Iron-doped crystals compared by distance to the site's neighbours, change in volume per atom and substitution energy

Here we compare 12 iron-doped crystals. We calculate their distance to the site's neighbours, change in volume per atom and substitution energy with PET-OMat-S, using UPET.

```
crystal    crystal structure                      defect  mean distance to neighbours (Å)  change in volume (%)  substitution energy (eV)
NiMoSi          half-Heusler  Fe-doped, cell of 24 atoms                           2.4076                 -0.42                      -1.1
Re2B                  I4/mcm  Fe-doped, cell of 24 atoms                           2.6712                 -1.34                      -0.1
CoNi2S4               spinel  Fe-doped, cell of 28 atoms                           2.1055                 -0.09                       0.0
CoSbS                 Pmn2_1  Fe-doped, cell of 24 atoms                           2.3933                 -0.34                       0.2
Co2NiS4               spinel  Fe-doped, cell of 28 atoms                           2.1410                  0.19                       0.4
Nb3Al                  Pm-3n  Fe-doped, cell of 32 atoms                           2.8535                 -0.93                       0.4
Cu                       fcc  Fe-doped, cell of 27 atoms                           2.5518                  0.16                       0.7
CdGeP2                 I-42d  Fe-doped, cell of 32 atoms                           2.1851                 -1.34                       0.9
ThAl8Pd4              I4/mmm  Fe-doped, cell of 26 atoms                           2.6221                 -1.36                       1.1
TiTaW2Mo4               R-3m  Fe-doped, cell of 32 atoms                           2.7087                 -0.68                       1.3
Al2Pt           antifluorite  Fe-doped, cell of 48 atoms                           2.4635                 -0.84                       2.5
HfTi2CN2                Imm2  Fe-doped, cell of 30 atoms                           2.2478                 -0.20                       3.6
```

The substitution energy does not follow the change in volume per atom in any clear way across these crystals. The substitution energy ranges from -1.1 eV for Fe-doped NiMoSi to 3.6 eV for Fe-doped HfTi2CN2. Splitting the table, we find a mean substitution energy of -0.2 eV among the 3 crystals that contain nickel and 1.2 eV among the remaining ones.

We treat the defects as neutral and take the pure elements as the source and sink of exchanged atoms.